**Calculated distance to the site's neighbours and change in volume per atom for point defects in crystals that contain oxygen**

Listed below are the distance to the site's neighbours and change in volume per atom of 10 point defects in crystals that contain oxygen. All values were calculated with PET-OMat-S+D3(BJ) using UPET 0.3.1.

| crystal | crystal structure | defect | mean distance to neighbours (Å) | change in volume (%) |
|---|---|---|---|---|
| RbAuO | I4/mmm | 25% F | 2.64 | 3.12 |
| ZrO2 | P2_1/c | 25% Ta | 2.11 | -1.35 |
| LaCuO2 | R-3m | Sr-doped, cell of 32 atoms | 2.52 | 0.40 |
| MgZnGeO4 | Imma | Cu-doped, cell of 28 atoms | 2.09 | -0.34 |
| ZnO | wurtzite | 25% N | 1.98 | -0.57 |
| Mg4ZnO5 | C2/m | Cu-doped, cell of 50 atoms | 2.13 | 0.08 |
| Zn2GeSnO6 | R3 | Au-doped, cell of 40 atoms | 2.15 | 2.30 |
| Mg2Ti3O8 | P6_3mc | Bi-doped, cell of 26 atoms | 2.17 | 5.77 |
| TaAlO4 | Cmmm | W-doped, cell of 24 atoms | 2.00 | -0.16 |
| K3GaO3 | C2/m | Ba-doped, cell of 28 atoms | 2.75 | 2.09 |

Among the crystals listed, the change in volume per atom is largest for Bi-doped Mg2Ti3O8 at 5.77 % and smallest for ZrO2 with 25% Ta at -1.35 %. The distance to the site's neighbours mostly increases along with the change in volume per atom. An exception is Bi-doped Mg2Ti3O8: its change in volume per atom is larger than that of Ba-doped K3GaO3 (5.77 % against 2.09 %), yet its distance to the site's neighbours is smaller (2.17 Å against 2.75 Å).